## Density and maximum atomic spin moment across crystals of two elements

For 13 crystals of two elements, the table gives the density and maximum atomic spin moment as calculated with RPBE in SIESTA.

```
crystal,structure,density (g/cm³),max. spin moment of an atom (μB)
LaCo5,P6/mmm,8.06,1.51
AgRu,WC type,10.59,1.17
CoO,R-3m,6.48,2.40
Co3Cu,Cmmm,8.68,1.72
VF2,rutile,3.67,2.77
CoF2,rutile,4.25,2.73
NiF2,rutile,4.40,1.73
NbNi3,Cu3Au type,8.73,0.29
FePt,CsCl type,14.16,3.14
HfCu,CsCl type,11.58,0.00
NiO,R-3m,6.49,1.42
CoAu,P4/mmm,13.95,1.85
CrAu4,I4/m,15.25,4.00
```

CrAu4 has the largest maximum atomic spin moment in the table (4.00 μB), and HfCu has the smallest maximum atomic spin moment (0.00 μB). The maximum atomic spin moment and the density show no clear relation in this table. The 3 crystals that contain nickel have a mean maximum atomic spin moment of 1.15 μB, and the others one of 2.13 μB.